## Silicon vacancies in crystals that contain nitrogen: gap between filled and empty levels and defect formation energy

Listed below are 9 silicon vacancies in crystals that contain nitrogen with their gap between filled and empty levels and defect formation energy. The values were calculated in GPAW at the r2SCAN level.

```
crystal	crystal structure	defect	gap between filled and empty levels (eV)	defect formation energy (eV)
Si2N2O	Cmc2_1	Si vacancy, cell of 29 atoms	0.9	12.924
Si3Ge3N8	Pm	Si vacancy (site 3 of 3), cell of 27 atoms	0.3	11.419
Zn4Si3GeN8	P1	Si vacancy (site 2 of 3), cell of 31 atoms	0.6	10.780
Si3N4	I-43d	Si vacancy, cell of 27 atoms	0.5	10.533
Ge2SiN4	I-42d	Si vacancy, cell of 27 atoms	0.8	10.459
Si5GeN8	I-4	Si vacancy (site 2 of 2), cell of 27 atoms	0.5	10.223
HfSi2Ge2SnN8	P1	Si vacancy (site 2 of 2), cell of 27 atoms	0.6	9.081
ZrSi5N8	I-4	Si vacancy (site 1 of 2), cell of 27 atoms	0.6	7.914
Zr3Si3N8	R3	Si vacancy, cell of 27 atoms	0.7	6.900
```

In this set of crystals, the gap between filled and empty levels gave no clear indication of the defect formation energy. All defects were taken as neutral, with energies referred to atoms exchanged with the pure elements.